## Calculated gap between filled and empty levels and maximum atomic spin moment of point defects in crystals that contain nitrogen

Each row of the table is one of 8 point defects in crystals that contain nitrogen, with its gap between filled and empty levels and maximum atomic spin moment as obtained from HSE06 calculations in VASP. Before these calculations, the structures had been relaxed with a different method, PBE.

| crystal | crystal structure | defect | gap between filled and empty levels (eV) | max. spin moment of an atom (μB) |
|---|---|---|---|---|
| AlGa3In2N6 | Pm | Ga vacancy (site 2 of 3), cell of 23 atoms | 0.89 | 0.58 |
| Al2GaN3 | P6_3mc | Al vacancy (site 2 of 2), cell of 47 atoms | 1.13 | 0.55 |
| Ga5InN6 | P3m1 | Ga vacancy (site 5 of 5), cell of 35 atoms | 0.71 | 0.53 |
| Al5GaN6 | Cm | 8.33% C | 0.00 | 0.34 |
| YScGaN3 | P3m1 | C-doped, cell of 24 atoms | 0.53 | 0.31 |
| AlGaPN | P3m1 | P interstitial, +0.8% biaxial strain in the (0001) plane, cell of 33 atoms | 0.16 | 0.26 |
| Si2Ge3SnN8 | Pm | Al-doped, cell of 28 atoms | 0.00 | 0.25 |
| GaN | rock salt | N interstitial, cell of 33 atoms | 0.00 | 0.22 |

The gap between filled and empty levels mostly follows the maximum atomic spin moment, so that a larger maximum atomic spin moment tends to come with a larger gap between filled and empty levels. This does not hold for Al5GaN6 with 8.33% C and the P interstitial in AlGaPN. Although Al5GaN6 with 8.33% C has the larger maximum atomic spin moment of the two (0.34 μB against 0.26 μB), its gap between filled and empty levels is smaller, at 0.00 eV against 0.16 eV. At 0.58 μB, the maximum atomic spin moment of the Ga vacancy in AlGa3In2N6 is the largest in this set, while the N interstitial in GaN has the smallest maximum atomic spin moment, 0.22 μB.